For 17 crystals of space group I4/mmm that contain palladium, the volume per atom, density and formation energy were calculated with PET-MAD-S 1.6 using UPET, and the values are given below. The mean atomic mass in the table is not a result of the calculations but follows from the formula.

```
crystal      volume per atom (Å³)  density (g/cm³)  formation energy (eV/atom)  mean atomic mass (u)
Au2Pd                      16.824             16.5                       -0.07                166.79
In3Au8Pd4Bi                18.042             14.7                       -0.23                159.68
Ta3Pd2                     16.729             15.0                       -0.28                151.14
Na2PdH4                    13.026              2.8                       -0.29                 22.35
Na2PdH2                    13.941              3.7                       -0.31                 30.88
K2PdH4                     18.484              2.4                       -0.33                 26.95
NbPd3                      15.295             11.2                       -0.44                103.04
MgPd3                      15.255              9.3                       -0.46                 85.89
TaPd3                      15.177             13.7                       -0.47                125.05
Hf2Pd                      19.254             13.3                       -0.51                154.47
InPd3                      16.000             11.3                       -0.51                108.52
CaPd2As2                   18.936              7.1                       -0.79                 80.55
BaPd2As2                   21.264              7.8                       -0.84                100.00
SrPd2As2                   19.869              7.5                       -0.84                 90.06
Na2PdI2Br4                 31.447              4.3                       -0.93                 80.65
Cs2PdI2Br4                 36.779              4.7                       -1.25                105.07
Rb4PdPtCl8                 32.200              3.4                       -1.63                 66.21
```

The lowest formation energy was calculated for Rb4PdPtCl8 and the highest for Au2Pd, with values of -1.63 eV/atom and -0.07 eV/atom respectively. A tendency is seen for the formation energy to fall as the volume per atom rises: a larger volume per atom mostly goes with a lower formation energy. This tendency is not followed by In3Au8Pd4Bi and TaPd3. Although In3Au8Pd4Bi has the larger volume per atom (18.042 Å³, compared with 15.177 Å³ for TaPd3), its formation energy of -0.23 eV/atom is higher than the -0.47 eV/atom of TaPd3.